I ran PBEsol calculations in VASP 6.6.1 for 11 crystals of space group Cm and collected their mean nearest-neighbour distance, band gap and density in the table below.

| crystal | mean nearest-neighbour distance (Å) | band gap (eV) | density (g/cm³) |
|---|---|---|---|
| Pb4TeSO10 | 1.90 | 1.327 | 7.2 |
| ZrTiPb2Se6 | 2.54 | 0.155 | 6.2 |
| GaIn5As5P | 2.55 | 0.000 | 5.4 |
| Al3In2Sb2N3 | 2.10 | 0.000 | 5.4 |
| AlGaIn2B2As6 | 2.24 | 0.149 | 5.3 |
| AlB6Sb3N4 | 1.81 | 0.000 | 5.0 |
| InB5As3N3 | 1.67 | 0.000 | 5.0 |
| ZrTi2GeO8 | 1.92 | 2.619 | 4.5 |
| MgCdSeS | 2.51 | 1.498 | 4.1 |
| Al6GaAs6P | 2.43 | 1.301 | 3.7 |
| Ca2Si2As2PBr3 | 2.52 | 0.000 | 3.5 |

Set side by side, the densities and mean nearest-neighbour distances of these crystals show no clear pattern. The mean nearest-neighbour distance ranges from 1.67 Å for InB5As3N3 to 2.55 Å for GaIn5As5P.

PBEsol usually underestimates band gaps compared with measurement.